**Crystals of space group Cm: calculated formation energy and volume per atom**

I calculated the formation energy and volume per atom of 9 crystals of space group Cm with r2SCAN+D3(BJ)-ATM in the unnamed code and list the results in the table below.

<table>
<tr><th>crystal</th><th>formation energy (eV/atom)</th><th>volume per atom (Å³)</th></tr>
<tr><td>YSc2AlN4</td><td>−1.85</td><td>11.5</td></tr>
<tr><td>Mg2Zn3CdO6</td><td>−1.96</td><td>12.4</td></tr>
<tr><td>In2SiGeO7</td><td>−2.20</td><td>12.4</td></tr>
<tr><td>ZrHfGe2O8</td><td>−2.71</td><td>12.6</td></tr>
<tr><td>Zn3SeS2</td><td>−0.96</td><td>20.3</td></tr>
<tr><td>NbMoSe4</td><td>−0.86</td><td>21.3</td></tr>
<tr><td>Zn3Al3Sb2AsSe3</td><td>−0.58</td><td>24.7</td></tr>
<tr><td>Hg3SeS2</td><td>−0.25</td><td>26.8</td></tr>
<tr><td>In3BiTe5Se</td><td>−0.32</td><td>30.9</td></tr>
</table>

Hg3SeS2 shows the highest formation energy in the table, −0.25 eV/atom, while ZrHfGe2O8 shows the lowest, −2.71 eV/atom. In general, the formation energy is higher where the volume per atom is larger, although the trend is not strict. An exception is found for ZrHfGe2O8 and YSc2AlN4: the volume per atom of ZrHfGe2O8 is larger (12.6 Å³ against 11.5 Å³), yet its formation energy is lower (−2.71 eV/atom against −1.85 eV/atom). Among the crystals, 5 contain selenium. Their mean formation energy is −0.59 eV/atom, compared with −2.18 eV/atom for the others.